## Computed lattice parameter a and maximum zone-centre phonon frequency without LO shift across crystals of space group P3

The table below lists the lattice parameter a and maximum zone-centre phonon frequency without LO shift of 9 crystals of space group P3, all calculated with MACE-MPA-0 in MACE 0.3.16.

\begin{tabular}{lrr}
\hline
crystal & a (Å) & max. phonon at Γ, no LO shift (cm⁻¹) \\
\hline
Si2GeSnTe8 & 6.98 & 277.78 \\
K4VSbO6 & 6.10 & 805.07 \\
HfSi2PbO8 & 5.51 & 1011.04 \\
Ba2ScAl3O8 & 5.39 & 931.00 \\
Si2GePbO8 & 5.28 & 1088.59 \\
Si2GeSnO8 & 5.25 & 1114.60 \\
Li2MgPbAsPO8 & 5.16 & 976.63 \\
Ta2RuN3 & 5.10 & 494.73 \\
Ta2MoN3 & 5.06 & 487.50 \\
\hline
\end{tabular}

Of all the crystals here, Si2GeSnO8 has the highest maximum zone-centre phonon frequency without LO shift (1114.60 cm⁻¹), while Si2GeSnTe8 has the lowest (277.78 cm⁻¹). If you compare the lattice parameter a with the maximum zone-centre phonon frequency without LO shift, you will not find a consistent pattern in this table.

A mean maximum zone-centre phonon frequency without LO shift of 987.82 cm⁻¹ is found for the 6 crystals that contain oxygen, against 420.00 cm⁻¹ for all the others. Although the lattice parameter a of Li2MgPbAsPO8 (5.16 Å) is close to that of Ta2RuN3 (5.10 Å), the maximum zone-centre phonon frequency without LO shift is 976.63 cm⁻¹ for Li2MgPbAsPO8 and 494.73 cm⁻¹ for Ta2RuN3.